This table holds the densities of states near the Fermi level of 15 crystals that contain carbon. The numbers come from SCAN calculations run in VASP 6.6.1. The structures used here come from an earlier relaxation with rev-vdW-DF2, which is another method. The mean atomic mass does not come from the calculations. You can get it from the formula alone.

| crystal | structure | mean atomic mass (u) | DOS within 0.2 eV of the Fermi level (states/eV per atom) |
|---|---|---|---|
| Si5GeC4 | P3m1 | 26.1 | 0.185 |
| GeSnPbC | R3m | 102.6 | 0.191 |
| GePb4C3 | R3m | 117.2 | 0.208 |
| GePb5C4 | P3m1 | 115.7 | 0.209 |
| Si3SnPbC3 | P3m1 | 55.8 | 0.214 |
| Si3GeSnC3 | P3m1 | 39.0 | 0.221 |
| GeSn4C3 | P3m1 | 72.9 | 0.229 |
| Si4GeC3 | R3m | 27.6 | 0.229 |
| Al4GeC2 | R3m | 29.2 | 0.245 |
| In4GeC2 | R3m | 79.4 | 0.271 |
| SiPb2C | Pmm2 | 113.6 | 0.321 |
| SnGeSiC | R3m | 57.9 | 0.348 |
| SiSnPbC | R3m | 91.5 | 0.356 |
| Au4GeC2 | R3m | 126.4 | 0.405 |
| TiSiSnC | R3m | 51.7 | 0.491 |

We find no clear link between mean atomic mass and density of states near the Fermi level in this data.